The calculations cover 11 crystals of space group Cm. They were run with PET-MAD-S 1.6 in UPET. The table collects the resulting volume per atom and Young's modulus.

| crystal | volume per atom (Å³) | Young's modulus (GPa) |
|---|---|---|
| Ge4Sn3Te6Se | 29.55 | 46.3 |
| Sc2AlGaS6 | 20.37 | 63.4 |
| Al5InSbAs3P2 | 23.93 | 92.6 |
| Ga5SbAs3P | 23.38 | 99.5 |
| NaLi2Sc3N3Cl3 | 14.80 | 107.0 |
| Sc5InN6 | 13.54 | 177.0 |
| Zr4Si7Ge | 16.96 | 210.5 |
| TaAsP | 16.98 | 217.6 |
| MoAsP | 15.98 | 228.1 |
| Ta3NbAs2P2 | 16.57 | 258.3 |
| Al2B4P5N | 12.79 | 273.3 |

The volume per atom and the Young's modulus tend to move in opposite directions. A larger volume per atom mostly comes with a lower Young's modulus. Compare TaAsP with NaLi2Sc3N3Cl3. The volume per atom of TaAsP is larger, 16.98 Å³ against 14.80 Å³. But the Young's modulus of TaAsP is higher, 217.6 GPa against 107.0 GPa. The Young's modulus is highest for Al2B4P5N (273.3 GPa). It is lowest for Ge4Sn3Te6Se (46.3 GPa).